# Calculated effective hole mass, band gap, volume per atom and effective electron mass of crystals that contain potassium

The table lists the effective hole mass, band gap, volume per atom and effective electron mass of 9 crystals that contain potassium, calculated with PBEsol in VASP.

| crystal | hole mass (mₑ) | band gap (eV) | volume per atom (Å³) | electron mass (mₑ) |
|---|---|---|---|---|
| KAl2TlF8 (Cmmm) | 1.443 | 4.984 | 13.4 | 0.740 |
| KBe2BH2O3 (R32) | 1.932 | 4.545 | 11.1 | 0.736 |
| KNa2N9 (C2/m) | 2.313 | 4.096 | 16.1 | 1.221 |
| RbK3H4 (Pm-3m) | 0.952 | 2.914 | 23.1 | 0.503 |
| KNaLi2Te2 (Pmma) | 0.527 | 1.999 | 26.9 | 0.240 |
| K7NaO4 (P-43m) | 3.986 | 1.746 | 20.5 | 0.387 |
| KYMgH6 (P3m1) | 0.357 | 1.722 | 10.4 | 0.542 |
| KAgSiO3 (C2/c) | 1.174 | 1.576 | 14.1 | 0.426 |
| CsKAgBiI4Br2 (I-4m2) | 0.305 | 0.733 | 39.6 | 0.225 |

CsKAgBiI4Br2 has the largest volume per atom in the table (39.6 Å³), and KYMgH6 has the smallest volume per atom (10.4 Å³). Volume per atom and effective electron mass mostly move in opposite directions in this set. KNa2N9 and KYMgH6 do not follow this: KNa2N9 has the larger volume per atom (16.1 Å³ against 10.4 Å³), but its effective electron mass is larger (1.221 mₑ against 0.542 mₑ). PBEsol tends to underestimate band gaps relative to experiment.